Results for silicon vacancies in crystals that contain tin: maximum shift of a host atom and defect formation energy

The following table holds results for 8 silicon vacancies in crystals that contain tin, namely their maximum shift of a host atom and defect formation energy. These were computed with PET-MAD-S 1.6 in UPET 0.3.1.

| crystal | crystal structure | defect | max. shift of a host atom (Å) | defect formation energy (eV) |
|---|---|---|---|---|
| Si3Sn | Cmcm | Si vacancy (next to 2 Si and 2 Sn), cell of 31 atoms | 0.433 | 2.36 |
| Si5Sn | P-3m1 | Si vacancy (site 2 of 5), cell of 35 atoms | 2.028 | 2.05 |
| Si4Ge3SnC2 | Cm | Si vacancy (site 3 of 4), cell of 29 atoms | 0.405 | 2.75 |
| Si8GeSn3 | P31m | Si vacancy (next to 1 Ge and 3 Sn), cell of 35 atoms | 0.441 | 1.35 |
| Si4GeSn3 | P-43m | Si vacancy, cell of 31 atoms | 0.390 | 1.71 |
| Si7Sn | Pm | Si vacancy (site 2 of 7), −1% biaxial strain in the (001) plane, cell of 31 atoms | 2.117 | 1.92 |
| Si4GeSn2C5 | P3m1 | Si vacancy (site 1 of 4), cell of 35 atoms | 0.389 | -0.19 |
| Si4Ge3Sn | Pmm2 | Si vacancy (site 1 of 4), cell of 31 atoms | 0.239 | 3.69 |

The maximum shift of a host atom ranges from 0.239 Å for the Si vacancy in Si4Ge3Sn to 2.117 Å for the Si vacancy in Si7Sn. The values in the table do not show any clear tendency linking the defect formation energy with the maximum shift of a host atom. If only the 5 crystals that contain germanium are considered, the mean maximum shift of a host atom is 0.373 Å. The remaining crystals give a mean of 1.526 Å. The defects are neutral, and their energies are for atoms exchanged with the pure elements.